We calculated the change in volume per atom and distance to the site's neighbours of 8 copper-doped crystals that contain silicon with PBEsol, using GPAW. The values are collected below.

```
crystal	crystal structure	defect	change in volume (%)	mean distance to neighbours (Å)
V6GaSi	Pm-3	Cu-doped, cell of 32 atoms	-0.57	2.627
CoSi	P2_13	Cu-doped, cell of 32 atoms	0.85	2.546
Co3NiSi8	Pm-3m	Cu-doped, cell of 48 atoms	0.46	2.377
Co4Si3Ge	R3	Cu-doped, cell of 32 atoms	0.86	2.573
YFe2Si2	I4/mmm	Cu-doped, cell of 25 atoms	0.35	2.343
HfPdSi	Pnma	Cu-doped, cell of 24 atoms	-0.58	2.789
SiS2	I-42d	Cu-doped, cell of 24 atoms	-1.31	2.212
WSiGe	I4mm	Cu-doped, cell of 27 atoms	0.06	2.659
```

Of all entries, Cu-doped HfPdSi reaches the largest distance to the site's neighbours with 2.789 Å, while Cu-doped SiS2 stays at 2.212 Å, the smallest value listed. We see no clear link between the distance to the site's neighbours and the change in volume per atom among these crystals.